**Computed density, band gap, volume per atom and formation energy, crystals of four elements**

Below are density, band gap, volume per atom and formation energy of 9 crystals of four elements. All values come from r2SCAN+rVV10 calculations run in the unnamed plane-wave code. Calculations like these leave open whether each crystal can be made. A few have never existed outside of paper.

| crystal | structure | density (g/cm³) | band gap (eV) | volume per atom (Å³) | formation energy (eV/atom) |
|---|---|---|---|---|---|
| Hg6Te3SeS2 | Pmmm | 9.7 | 0.00 | 24.73 | −0.062 |
| TiAlCoRu | F-43m | 7.6 | 0.16 | 12.85 | −0.751 |
| TiMoTe2S2 | P3m1 | 5.7 | 0.00 | 22.41 | −0.848 |
| MgZn2Sn5O8 | Pmm2 | 5.5 | 1.29 | 16.45 | −1.485 |
| BaPbPCl | Pmm2 | 5.4 | 0.00 | 31.36 | −1.207 |
| ThPbI2Br4 | Cc | 5.4 | 3.18 | 38.78 | −1.681 |
| Si3Ge2Sn3C4 | P3m1 | 5.2 | 0.00 | 16.72 | 0.461 |
| RbKNb2O6 | I4mm | 5.1 | 1.97 | 13.15 | −2.794 |
| TiMoSe2S2 | P3m1 | 5.1 | 0.00 | 20.00 | −1.090 |

The formation energy spans −2.794 eV/atom (RbKNb2O6) to 0.461 eV/atom (Si3Ge2Sn3C4). In most cases a larger band gap comes with a lower formation energy. Not every pair follows this. For TiAlCoRu the band gap is 0.16 eV, for BaPbPCl it is 0.00 eV, yet the formation energy of TiAlCoRu, at −0.751 eV/atom, is higher than the −1.207 eV/atom of BaPbPCl.